For 8 aluminium-doped crystals that contain bismuth we tabulate the distance to the site's neighbours and change in volume per atom. These are computed results, obtained with PBEsol using the unnamed plane-wave code.

| crystal | crystal structure | defect | mean distance to neighbours (Å) | change in volume (%) |
|---|---|---|---|---|
| Th2Sn3Bi3 | R-3m | Al-doped, cell of 32 atoms | 3.34 | -0.660 |
| Bi | R-3m | Al-doped, cell of 32 atoms | 3.08 | -2.111 |
| Li4Ag2PbBi | R3m | Al-doped, cell of 32 atoms | 2.86 | 0.744 |
| Pt2Bi3Sb | R-3 | Al-doped, cell of 24 atoms | 2.68 | -0.927 |
| In2Ag3BiO6 | C2/m | Al-doped, cell of 36 atoms | 1.96 | -3.124 |
| Pt2Bi2O7 | Fd-3m | Al-doped, cell of 44 atoms | 1.96 | -1.344 |
| GaBiTeO6 | P312 | Al-doped, cell of 54 atoms | 1.92 | -0.515 |
| Bi2SeO2 | I4/mmm | Al-doped, cell of 25 atoms | 1.83 | -1.045 |

For the change in volume per atom, the extremes are Al-doped Li4Ag2PbBi (0.744 %) and Al-doped In2Ag3BiO6 (-3.124 %), the former being the largest and the latter the smallest. Knowing the change in volume per atom of a crystal here tells us little about its distance to the site's neighbours.